Listed below are 10 platinum interstitials with their defect formation energy and maximum shift of a host atom, each worked out in VASP with PBEsol.

| crystal | crystal structure | defect | defect formation energy (eV) | max. shift of a host atom (Å) |
|---|---|---|---|---|
| Pt2Si3 | P6_3/mmc | Pt interstitial, cell of 31 atoms | 0.857 | 0.8 |
| KPt2S3 | R-3m | Pt interstitial, cell of 25 atoms | 0.946 | 0.4 |
| Al2Pt | antifluorite | Pt interstitial, cell of 49 atoms | 1.069 | 0.1 |
| TlPt5Si | P4/mmm | Pt interstitial, +2.25% biaxial strain in the (001) plane, cell of 29 atoms | 1.223 | 0.2 |
| PtTe | R-3m | Pt interstitial, cell of 29 atoms | 1.233 | 0.1 |
| Al3Pt2 | P-3m1 | Pt interstitial, cell of 31 atoms | 2.130 | 0.2 |
| CoPtSi4 | R-3m | Pt interstitial, cell of 25 atoms | 2.139 | 0.2 |
| Tl2Pt10AsP | Pmmm | Pt interstitial, cell of 29 atoms | 2.637 | 0.3 |
| PtS | P4_2/mmc | Pt interstitial, +1.5% biaxial strain in the (001) plane, cell of 33 atoms | 3.027 | 1.2 |
| PtSi | Pnma | Pt interstitial, cell of 33 atoms | 3.456 | 0.4 |

Sorting by defect formation energy leaves the maximum shift of a host atom scattered without a clear pattern. Looking down the defect formation energy column, the largest value belongs to the Pt interstitial in PtSi (3.456 eV) and the smallest to the Pt interstitial in Pt2Si3 (0.857 eV). All defects here are neutral. Their energies refer to atoms exchanged with the pure elements.